**Net spin moment per atom and mean nearest-neighbour distance of crystals of four elements**

What follows are the calculated net spin moment per atom and mean nearest-neighbour distance of 11 crystals of four elements. The method was PBEsol, and the program was VASP. The mean atomic mass is not a computed result. It follows directly from each formula.

```
crystal      structure  net moment per atom (μB)  mean atomic mass (u)  mean nearest-neighbour distance (Å)
MnGa2SiO6        P-6m2                     0.440                    32                               1.8471
HfTi2VO8          P2/m                     0.083                    38                               1.9520
LiMn3Fe2O8         R3m                     0.857                    29                               1.9083
LaEuV2O8         I-4m2                     0.500                    43                               1.8285
Mn2FeCoNi12     I4/mmm                     1.144                    58                               2.4519
Mg2TiMnO6       P4/mmm                     0.302                    25                               1.9884
Co3Sn2IN           R3m                     0.136                    79                               2.1124
Li2MgMnPd4        R-3m                     0.557                    65                               2.5873
BaMnBiP         I4/mmm                     0.000                   108                               2.8322
FeCu3Se2S2        Cmm2                     0.375                    59                               2.2572
HfTi2NbO8           P2                     0.042                    41                               1.9644
```

There is a clear tendency here. The mean nearest-neighbour distance is usually larger when the mean atomic mass is higher. Compare LaEuV2O8 with Mg2TiMnO6. The mean atomic mass is 43 u for LaEuV2O8 and 25 u for Mg2TiMnO6. The mean nearest-neighbour distance is 1.8285 Å for LaEuV2O8 and 1.9884 Å for Mg2TiMnO6. So LaEuV2O8 has the higher mean atomic mass but the smaller mean nearest-neighbour distance. The mean nearest-neighbour distance spans a range from 1.8285 Å for LaEuV2O8 to 2.8322 Å for BaMnBiP.